# Computed outward shift of the neighbours and maximum gap near the Fermi level of point defects in crystals that contain aluminium

Calculated values (PBE, the unnamed code) of the outward shift of the neighbours and maximum gap near the Fermi level are listed for 15 point defects in crystals that contain aluminium.

```
crystal      crystal structure                                             defect  mean outward shift of neighbours (Å)  max. gap near the Fermi level (eV)
LuAl2GaO6                   R3          O vacancy (site 1 of 2), cell of 39 atoms                                 -0.09                               3.028
TaNbAl2O8                 Pnc2                Al-on-Nb antisite, cell of 48 atoms                                 -0.03                               2.748
AlGa4In3P8                  Pm  In-on-Ga antisite (site 2 of 4), cell of 32 atoms                                  0.12                               1.060
Ti2AlNi2P                  R3m        Ti vacancy (10-fold site), cell of 23 atoms                                 -0.03                               0.277
Al5GaAs6                  Pmm2         Al vacancy (site 2 of 3), cell of 23 atoms                                 -0.12                               0.877
AlGa3B2P6                   Cm                 Ga-on-B antisite, cell of 36 atoms                                  0.27                               0.961
MnAl2O4                 spinel                       Al vacancy, cell of 27 atoms                                  0.25                               1.555
AlGa2As3                 I-4m2                Al-on-Ga antisite, cell of 54 atoms                                 -0.01                               0.690
Al2Ga3InN6                  Cm         Ga vacancy (site 3 of 3), cell of 35 atoms                                  0.26                               1.215
YSc2Al2InN6                 P1   Y-on-Sc antisite (site 2 of 2), cell of 36 atoms                                  0.12                               2.468
Al2Ga3SbAs4               Imm2         Ga vacancy (site 1 of 3), cell of 29 atoms                                 -0.16                               0.332
ScAl3O6                     R3  Sc-on-Al antisite (site 1 of 3), cell of 40 atoms                                  0.12                               4.857
AlGaIn2N4                  I-4                        N vacancy, cell of 31 atoms                                  0.02                               1.269
AlB2P3                  Cmc2_1                  P-on-B antisite, cell of 72 atoms                                  0.22                               0.612
Al7As6P                    R3m   P-on-As antisite (site 3 of 6), cell of 56 atoms                                 -0.06                               1.438
```

Of all entries, the Ga-on-B antisite in AlGa3B2P6 has the largest outward shift of the neighbours and the Ga vacancy in Al2Ga3SbAs4 the smallest: 0.27 Å and -0.16 Å. No clear link between maximum gap near the Fermi level and outward shift of the neighbours is visible here. Mean outward shift of the neighbours: -0.09 Å for the 4 crystals that contain arsenic, 0.11 Å for the rest.